Films with (11-20) faces and their calculated surface energy, work function, band gap and mean nearest-neighbour distance

The following table holds calculated values. It gives the surface energy, work function, band gap and mean nearest-neighbour distance for 19 films with (11-20) faces. The calculations used PBE in Quantum ESPRESSO 7.5.

| crystal | crystal structure | film | surface energy (J/m²) | work function (eV) | band gap (eV) | mean nearest-neighbour distance (Å) |
|---|---|---|---|---|---|---|
| Ti4C3N(11-20) | R-3m | 7.6 Å | 3.377 | 3.9 | 0.000 | 2.08 |
| TiBeB(11-20) | P-6m2 | 4.9 Å | 3.363 | 4.3 | 0.000 | 1.99 |
| IrRu(11-20) | WC type | 9.6 Å | 3.303 | 4.7 | 0.000 | 2.61 |
| TaVC2(11-20) | R-3m | 7.7 Å | 3.212 | 4.0 | 0.000 | 2.06 |
| NbN(11-20) | WC type | 7.4 Å | 2.846 | 4.1 | 0.000 | 2.15 |
| WMoN2(11-20) | P6_3/mmc | 7.2 Å | 2.399 | 4.4 | 0.000 | 2.11 |
| Hf4N3(11-20) | R3m | 4.8 Å | 2.323 | 3.5 | 0.000 | 2.11 |
| Zr2Hf2N3(11-20) | R3m | 8.0 Å | 2.236 | 3.4 | 0.000 | 2.14 |
| FeNi(11-20) | R-3m | 5.0 Å | 2.218 | 4.3 | 0.000 | 2.43 |
| CuRh(11-20) | WC type | 8.0 Å | 1.833 | 4.5 | 0.000 | 2.53 |
| Zr2NiPtSn2(11-20) | R3m | 8.9 Å | 1.742 | 4.0 | 0.000 | 2.61 |
| VNiF(11-20) | R3m | 6.6 Å | 1.244 | 3.9 | 0.000 | 2.12 |
| Al(11-20) | hcp | 9.9 Å | 0.968 | 4.1 | 0.000 | 2.77 |
| Ti2PBr(11-20) | P-6m2 | 8.4 Å | 0.914 | 4.0 | 0.000 | 2.45 |
| In4AuIr(11-20) | R-3m | 6.9 Å | 0.732 | 4.3 | 0.000 | 2.74 |
| LuSi2(11-20) | P6/mmm | 10.2 Å | 0.569 | 3.9 | 0.000 | 2.54 |
| SiGe2Pb(11-20) | R3m | 8.5 Å | 0.568 | 4.5 | 0.000 | 2.51 |
| Sc2Te2Se(11-20) | P-6m2 | 6.5 Å | 0.564 | 4.1 | 0.000 | 2.72 |
| Sb(11-20) | R-3m | 8.8 Å | 0.329 | 4.3 | 0.000 | 2.89 |

The mean nearest-neighbour distance ranges from 1.99 Å for TiBeB(11-20) to 2.89 Å for Sb(11-20). Crystals with a higher surface energy mostly have a smaller mean nearest-neighbour distance. IrRu(11-20) and VNiF(11-20) go against this tendency. The surface energy of IrRu(11-20) is higher, at 3.303 J/m² against 1.244 J/m². Yet its mean nearest-neighbour distance is larger, at 2.61 Å against 2.12 Å. Compare TiBeB(11-20) with IrRu(11-20). Their surface energy is close, at 3.363 J/m² and 3.303 J/m². Their mean nearest-neighbour distance is clearly different, at 1.99 Å and 2.61 Å.